The table lists mean nearest-neighbour distance and density for 14 crystals that contain zirconium, calculated at the PBE level with VASP. The formula alone fixes the mean atomic mass, so this column is not a computed result.

| crystal | mean atomic mass (u) | mean nearest-neighbour distance (Å) | density (g/cm³) |
|---|---|---|---|
| ZrHfSe4 (P4/mmm) | 97.60 | 2.84 | 6.83 |
| ZrAl3 (I4/mmm) | 43.04 | 2.84 | 4.09 |
| ZrHfIn2Si2 (P-3m1) | 92.59 | 2.82 | 7.89 |
| ZrHfNi6 (P-6m2) | 77.73 | 2.53 | 9.89 |
| ZrPb3F10 (Pmmm) | 64.49 | 2.36 | 7.34 |
| Zr3HfN4 (P-6m2) | 63.52 | 2.29 | 8.77 |
| Zr3Mo3Si2C4 (P-3m1) | 55.48 | 2.28 | 6.88 |
| Ce2ZrO6 (P-3m1) | 51.94 | 2.27 | 6.75 |
| ZrHf4C2N3 (Imm2) | 87.12 | 2.26 | 11.92 |
| ZrHfCr2N4 (Cmmm) | 53.72 | 2.19 | 8.29 |
| ZrNbPb2O6 (Pmm2) | 69.45 | 2.13 | 8.02 |
| ZrTiO4 (P-42_1m) | 33.85 | 1.99 | 4.74 |
| ZrWO4F2 (Pmmm) | 47.13 | 1.94 | 4.83 |
| Zr2HfTiSi4O16 (C2) | 32.38 | 1.74 | 5.49 |

The densities span 4.09 g/cm³ (ZrAl3) to 11.92 g/cm³ (ZrHf4C2N3). Crystals with a higher mean atomic mass mostly have a higher density as well, though not without exception. ZrHfSe4 and Zr3HfN4 go against this tendency: ZrHfSe4 has the higher mean atomic mass (97.60 u against 63.52 u), yet its density is lower (6.83 g/cm³ against 8.77 g/cm³). ZrHfSe4 is less dense than Zr3HfN4 although its atoms are heavier. They take up more room, with a volume per atom of 23.717 Å³ against 12.023 Å³, and since density is mean atomic mass divided by volume per atom, this accounts for the difference. Another counterexample comes from ZrPb3F10, whose mean atomic mass (64.49 u) is higher than that of ZrHfCr2N4 (53.72 u). Its density, however, is lower, at 7.34 g/cm³ versus 8.29 g/cm³ for ZrHfCr2N4. More room per atom makes ZrPb3F10 less dense than ZrHfCr2N4 even though its atoms are heavier. The volumes per atom are 14.585 Å³ and 10.762 Å³, and density is the mean atomic mass divided by the volume per atom. The mean density is 9.66 g/cm³ for the 3 crystals that contain nitrogen and 6.61 g/cm³ for all others.

The calculations cover crystals that may never have been made. They do not show which of them can be prepared.